Band gaps across crystals that contain magnesium

Below are calculated band gaps for 14 crystals that contain magnesium. Method: r2SCAN, program: GPAW 26.7.0. The crystal structures were relaxed with LDA beforehand. The mean atomic mass is simply taken from each formula and isn't part of the calculated results.

```
crystal      structure  mean atomic mass (u)  band gap (eV)
MgSiO3             R-3                    20            7.4
MgGeO3             R-3                    29            5.0
SrMgO2            R-3m                    36            4.2
MgTiO3             R-3                    24            4.2
Mg2TiGeO6           R3                    27            3.9
MgSnO3             R-3                    38            3.7
Mg4Te3Se          P3m1                    70            2.8
MgZrO3            Amm2                    33            2.6
NaMgP           P6_3mc                    26            1.4
MgTe          P6_3/mmc                    76            1.2
MgBe2As2         P-3m1                    38            0.8
MgCu2      cubic Laves                    50            0.0
MgAg2      cubic Laves                    80            0.0
MgCuAg            Imma                    65            0.0
```

Down one group: MgSiO3 7.4 eV, MgGeO3 5.0 eV, MgSnO3 3.7 eV. The band gap decreases at each step. On the whole, band gap goes down as mean atomic mass goes up: where the mean atomic mass is higher, the band gap tends to be smaller. SrMgO2 and NaMgP go against this. SrMgO2 has the higher mean atomic mass of the two (36 u against 26 u), yet its band gap is larger: 4.2 eV against 1.4 eV. For the 7 crystals that contain oxygen, the band gap averages 4.4 eV. The others average 0.9 eV.